Calculated values of density of states near the Fermi level, distance to the site's neighbours and change in volume per atom for 7 point defects in crystals that contain tin follow. All runs used HSEsol in the unnamed plane-wave code.

| crystal | crystal structure | defect | DOS within 0.4 eV of the Fermi level (states/eV per atom) | mean distance to neighbours (Å) | change in volume (%) |
|---|---|---|---|---|---|
| Ag2HgSnTe2Se2 | Fmm2 | Bi-doped, cell of 32 atoms | 0.111 | 2.902 | 1.51 |
| Cu2AuPd6Sn3 | Pmmm | 25% Ga | 0.318 | 2.798 | 1.35 |
| CoSn2 | I4/mcm | Rh-doped, cell of 24 atoms | 0.305 | 2.729 | 1.34 |
| In3Au4Sn3 | P3m1 | Ag-doped, cell of 30 atoms | 0.312 | 2.831 | 0.14 |
| Ti5Sn3 | P6_3/mcm | Al-doped, cell of 32 atoms | 0.489 | 2.812 | −0.81 |
| Sn | diamond | 3.12% Fe | 0.131 | 2.630 | −1.30 |
| AuSn | NiAs type | 6.25% Si | 0.258 | 2.646 | −1.42 |

The distance to the site's neighbours ranges from 2.630 Å for Sn with 3.12% Fe to 2.902 Å for Bi-doped Ag2HgSnTe2Se2. Crystals with a larger change in volume per atom mostly have a larger distance to the site's neighbours. Compare Cu2AuPd6Sn3 with 25% Ga and Ag-doped In3Au4Sn3: the change in volume per atom is 1.35 % against 0.14 %, the distance to the site's neighbours 2.798 Å against 2.831 Å, so Cu2AuPd6Sn3 with 25% Ga combines a larger change in volume per atom with a distance to the site's neighbours that is smaller.